The table collects calculated band gap, layer spacing and ionisation energy for 9 sheets that contain hafnium. The method was PBE+D3(BJ), and the program GPAW 26.7.0.

```json
[
  {"crystal": "ZrHf2S6", "form": "2 layers", "band gap (eV)": 1.07, "layer spacing (Å)": 5.776, "ionisation energy (eV)": 6.34},
  {"crystal": "HfS2", "form": "parallel, S over S", "band gap (eV)": 1.10, "layer spacing (Å)": 6.332, "ionisation energy (eV)": 6.34},
  {"crystal": "ZrHf4S10", "form": "2 layers", "band gap (eV)": 1.07, "layer spacing (Å)": 5.782, "ionisation energy (eV)": 6.33},
  {"crystal": "HfNCl", "form": "2 layers", "band gap (eV)": 2.16, "layer spacing (Å)": 8.043, "ionisation energy (eV)": 6.16},
  {"crystal": "ZrHf2Ti2S10", "form": "2 layers", "band gap (eV)": 0.52, "layer spacing (Å)": 5.690, "ionisation energy (eV)": 6.11},
  {"crystal": "ZrHfSeS3", "form": "2 layers", "band gap (eV)": 0.74, "layer spacing (Å)": 5.870, "ionisation energy (eV)": 5.99},
  {"crystal": "Zr2HfSe6", "form": "2 layers", "band gap (eV)": 0.31, "layer spacing (Å)": 6.072, "ionisation energy (eV)": 5.48},
  {"crystal": "ZrHf3Se8", "form": "2 layers", "band gap (eV)": 0.35, "layer spacing (Å)": 6.091, "ionisation energy (eV)": 5.45},
  {"crystal": "HfSe2", "form": "parallel, Se over Hf", "band gap (eV)": 0.36, "layer spacing (Å)": 6.276, "ionisation energy (eV)": 5.44}
]
```

The band gap ranges from 0.31 eV for Zr2HfSe6 to 2.16 eV for HfNCl. As a rule, though not always, the crystals whose band gap is larger are also those whose ionisation energy is higher. The tendency has exceptions. One is HfNCl, which has a larger band gap than ZrHf2S6 (2.16 eV against 1.07 eV) but an ionisation energy of 6.16 eV, lower than the 6.34 eV of ZrHf2S6. Dividing the table into the 4 crystals that contain selenium and those that do not gives mean band gap values of 0.44 eV and 1.18 eV respectively.